### Change in volume per atom, density of states near the Fermi level and distance to the site's neighbours of point defects in crystals that contain aluminium

Using VASP 6.6.1 with r2SCAN, we obtained the change in volume per atom, density of states near the Fermi level and distance to the site's neighbours of 18 point defects in crystals that contain aluminium, listed below.

| crystal | crystal structure | defect | change in volume (%) | DOS within 0.4 eV of the Fermi level (states/eV per atom) | mean distance to neighbours (Å) |
|---|---|---|---|---|---|
| YAl3 | Cu3Au type | Pb-doped, cell of 32 atoms | 1.93 | 0.31 | 3.11 |
| Al4CuIr | I422 | Cd-doped, cell of 24 atoms | 1.69 | 0.37 | 3.02 |
| AlAg | P3m1 | Pb-doped, cell of 32 atoms | 2.14 | 0.33 | 2.98 |
| Al4Ag3 | I4/mmm | 6.67% Au | 0.08 | 0.29 | 2.92 |
| ZrAl3 | I4/mmm | 8.33% Zn | −0.28 | 0.26 | 2.91 |
| ScAl3 | Cu3Au type | 12.5% Ti | −1.30 | 0.30 | 2.84 |
| LaAl3Pd2 | P6/mmm | 16.7% In | 3.15 | 0.44 | 2.80 |
| AlPd | CsCl type | Hg-doped, cell of 32 atoms | 1.67 | 0.31 | 2.79 |
| Al4CuRu | P4/mmm | 3.12% Zn | −0.11 | 0.34 | 2.76 |
| Al2CoRh | P4/mmm | 12.5% Pd | 0.46 | 0.27 | 2.73 |
| Al2Cu | P-3m1 | Mn-doped, cell of 27 atoms | 0.36 | 0.30 | 2.71 |
| Al2CoRu | R-3m | 6.25% Sn | 1.80 | 0.43 | 2.60 |
| AlGaAsN | R3m | Te-doped, cell of 28 atoms | 3.03 | 0.08 | 2.56 |
| Al3CoCuIr | P4mm | Si-doped, cell of 24 atoms | −0.58 | 0.21 | 2.51 |
| AlNi | CsCl type | 25% Ga | 0.38 | 0.44 | 2.48 |
| ZrAlWC | P-6m2 | Ta-doped, cell of 32 atoms | −1.13 | 0.47 | 2.18 |
| Ti6AlSiC4 | P-6m2 | O-doped, cell of 48 atoms | −0.48 | 0.32 | 2.16 |
| AlB2 | P6/mmm | P-doped, cell of 72 atoms | 2.51 | 0.13 | 1.85 |

We find no clear connection between the distance to the site's neighbours and the change in volume per atom in this set. With almost equal distances to the site's neighbours of 2.84 Å and 2.80 Å, ScAl3 with 12.5% Ti and LaAl3Pd2 with 16.7% In still differ clearly in change in volume per atom: −1.30 % against 3.15 %.